Computed elastic constant C12 and Poisson's ratio for a set of crystals that contain fluorine

The table lists the elastic constant C12 and Poisson's ratio of 16 crystals that contain fluorine, calculated with PET-OMAD-S in UPET 0.3.1.

| crystal | C12 (GPa) | Poisson's ratio |
|---|---|---|
| SrNiF6 (R-3m) | 45.6 | 0.3171 |
| LiF (wurtzite) | 44.4 | 0.3295 |
| SrAgTeF (P4/nmm) | 35.1 | 0.3198 |
| CdPdF6 (R-3) | 8.0 | 0.2600 |
| Ag2F (CdI2 type) | 70.3 | 0.3842 |
| BaF2 (fluorite) | 49.4 | 0.3435 |
| BaBrF (P4/nmm) | 25.7 | 0.3100 |
| BaClF (P4/nmm) | 26.4 | 0.3136 |
| BeF2 (P3_121) | 5.7 | 0.0833 |
| NaPF6 (Fm-3m) | 5.8 | 0.3146 |
| NaSbF6 (Fm-3m) | 5.2 | 0.3068 |
| PbF2 (fluorite) | 53.6 | 0.3710 |
| Rb2NaInF6 (Fm-3m) | 20.8 | 0.2632 |
| PbBrF (P4/nmm) | 40.1 | 0.3287 |
| BaIF (P4/nmm) | 21.5 | 0.3073 |
| Li2HfF6 (P-31m) | 29.7 | 0.2404 |

Crystals with a higher elastic constant C12 tend to have a higher Poisson's ratio as well. One deviation is found for Li2HfF6 and NaPF6. The elastic constant C12 is 29.7 GPa for Li2HfF6 and 5.8 GPa for NaPF6, while the Poisson's ratio is 0.2404 and 0.3146, so the Poisson's ratio of Li2HfF6 is lower despite its higher elastic constant C12. Among the listed crystals, the Poisson's ratio of Ag2F is highest and that of BeF2 is lowest, with 0.3842 and 0.0833 respectively. A similar elastic constant C12 does not imply a similar Poisson's ratio, as seen for BeF2 (5.7 GPa, 0.0833) and NaPF6 (5.8 GPa, 0.3146).